This brief covers 6 crystals of four elements. Their effective hole mass and band gap were calculated with rSCAN, run in VASP. The crystal structures had been relaxed beforehand with r2SCAN. Mean atomic masses are taken from the formulae, not from the calculations.

| crystal | structure | mean atomic mass (u) | hole mass (mₑ) | band gap (eV) |
|---|---|---|---|---|
| HfW2SnO10 | Pm | 58.92 | 2.1 | 1.955 |
| SiGeSn2O8 | Pmmm | 38.84 | 1.6 | 2.033 |
| ScGa2In3N6 | C2 | 51.08 | 0.6 | 1.347 |
| LaTaPb2O6 | Fm-3m | 83.03 | 0.6 | 2.064 |
| TaAlPb2O6 | Fm-3m | 71.83 | 0.5 | 3.208 |
| ScGe2SbTe5 | Cm | 105.55 | 0.2 | 0.402 |

The band gap does not follow the effective hole mass in any clear way here. The band gap of TaAlPb2O6 is the largest in the table, at 3.208 eV, and that of ScGe2SbTe5 the smallest, at 0.402 eV.